For 8 crystals of space group I-42d, isotopically pure lattice thermal conductivity at 300 K, minimum direct gap and density were calculated with r2SCAN using VASP. The results are given below.

| crystal | lattice thermal conductivity at 300 K, single isotopes (W/(m K)) | minimum direct gap (eV) | density (g/cm³) |
|---|---|---|---|
| GaAlN2 | 102 | 3.428 | 4.747 |
| MgCdO2 | 14 | 1.667 | 5.040 |
| LiBO2 | 33 | 8.204 | 2.897 |
| GaAlAs2 | 40 | 1.788 | 4.486 |
| MgCdTe2 | 5 | 2.096 | 4.717 |
| MgHgTe2 | 1 | 1.228 | 5.761 |
| Al2CO | 42 | 2.743 | 3.054 |
| Mg2SeS | 15 | 3.643 | 2.726 |

The largest value of density is found for MgHgTe2, the smallest for Mg2SeS. The two values are 5.761 g/cm³ and 2.726 g/cm³. On the whole, minimum direct gap decreases as density increases. Entries with a higher density mostly show a smaller minimum direct gap. GaAlN2 and GaAlAs2 deviate from this tendency. GaAlN2 has the higher density of the two (4.747 g/cm³ against 4.486 g/cm³), yet its minimum direct gap is larger than that of GaAlAs2 (3.428 eV against 1.788 eV).